The table below lists the electron affinity, minimum direct gap and ionisation energy of 17 films with (110) faces. All values were calculated with r2SCAN in VASP 6.6.1. The geometries used here come from an earlier relaxation with PBE, not with the method that produced the tabulated values.

```json
[
  {"crystal": "CuInS2(110)", "crystal structure": "I-42d", "film": "3.9 Å", "electron affinity (eV)": 3.93, "minimum direct gap (eV)": 1.62, "ionisation energy (eV)": 5.547},
  {"crystal": "ZnS(110)", "crystal structure": "zinc blende", "film": "3.9 Å", "electron affinity (eV)": 3.10, "minimum direct gap (eV)": 3.29, "ionisation energy (eV)": 6.396},
  {"crystal": "InAs(110)", "crystal structure": "zinc blende", "film": "6.6 Å", "electron affinity (eV)": 4.36, "minimum direct gap (eV)": 1.09, "ionisation energy (eV)": 5.144},
  {"crystal": "SnC(110)", "crystal structure": "zinc blende", "film": "9.0 Å, H-capped", "electron affinity (eV)": 2.73, "minimum direct gap (eV)": 1.95, "ionisation energy (eV)": 4.685},
  {"crystal": "SiGe(110)", "crystal structure": "zinc blende", "film": "6.0 Å, H-capped", "electron affinity (eV)": 3.11, "minimum direct gap (eV)": 1.79, "ionisation energy (eV)": 4.905},
  {"crystal": "InSb(110)", "crystal structure": "zinc blende", "film": "18.8 Å", "electron affinity (eV)": 4.21, "minimum direct gap (eV)": 0.51, "ionisation energy (eV)": 4.722},
  {"crystal": "K2SiF6(110)", "crystal structure": "Fm-3m", "film": "11.7 Å", "electron affinity (eV)": 1.01, "minimum direct gap (eV)": 7.78, "ionisation energy (eV)": 8.791},
  {"crystal": "Ba2YTaO6(110)", "crystal structure": "Fm-3m", "film": "9.0 Å", "electron affinity (eV)": 2.78, "minimum direct gap (eV)": 2.71, "ionisation energy (eV)": 5.492},
  {"crystal": "Mg3Zn2O5(110)", "crystal structure": "I4/mmm", "film": "6.4 Å", "electron affinity (eV)": 2.62, "minimum direct gap (eV)": 3.07, "ionisation energy (eV)": 5.243},
  {"crystal": "GaP(110)", "crystal structure": "zinc blende", "film": "11.7 Å", "electron affinity (eV)": 4.12, "minimum direct gap (eV)": 2.08, "ionisation energy (eV)": 5.580},
  {"crystal": "InBi(110)", "crystal structure": "–", "film": "10 Å, Bi at the surface", "electron affinity (eV)": 3.99, "minimum direct gap (eV)": 0.32, "ionisation energy (eV)": 4.313},
  {"crystal": "CdBiS2Br(110)", "crystal structure": "C2/m", "film": "7.8 Å", "electron affinity (eV)": 4.15, "minimum direct gap (eV)": 2.37, "ionisation energy (eV)": 6.484},
  {"crystal": "Pb2SeS(110)", "crystal structure": "P4/mmm", "film": "12.2 Å", "electron affinity (eV)": 3.20, "minimum direct gap (eV)": 1.47, "ionisation energy (eV)": 4.662},
  {"crystal": "SnO2(110)", "crystal structure": "I-42d", "film": "8.3 Å", "electron affinity (eV)": 6.48, "minimum direct gap (eV)": 1.95, "ionisation energy (eV)": 8.430},
  {"crystal": "SiC(110)", "crystal structure": "zinc blende", "film": "15.5 Å, H-capped", "electron affinity (eV)": 3.20, "minimum direct gap (eV)": 2.07, "ionisation energy (eV)": 5.255},
  {"crystal": "CdPdO2(110)", "crystal structure": "Pmna", "film": "5.3 Å", "electron affinity (eV)": 4.33, "minimum direct gap (eV)": 1.04, "ionisation energy (eV)": 5.283},
  {"crystal": "HfSiO4(110)", "crystal structure": "I4_1/amd", "film": "9.4 Å", "electron affinity (eV)": 3.34, "minimum direct gap (eV)": 4.92, "ionisation energy (eV)": 8.264}
]
```

There is a general tendency for a larger minimum direct gap to go with a higher ionisation energy. Do not expect it to hold for every pair. There are exceptions, SnC(110) among them. Its minimum direct gap (1.95 eV) is larger than that of CdPdO2(110) (1.04 eV), while its ionisation energy (4.685 eV) is lower than that of CdPdO2(110) (5.283 eV). For the 4 entries that contain silicon, the minimum direct gap averages 4.14 eV. For all other entries the average is 1.81 eV.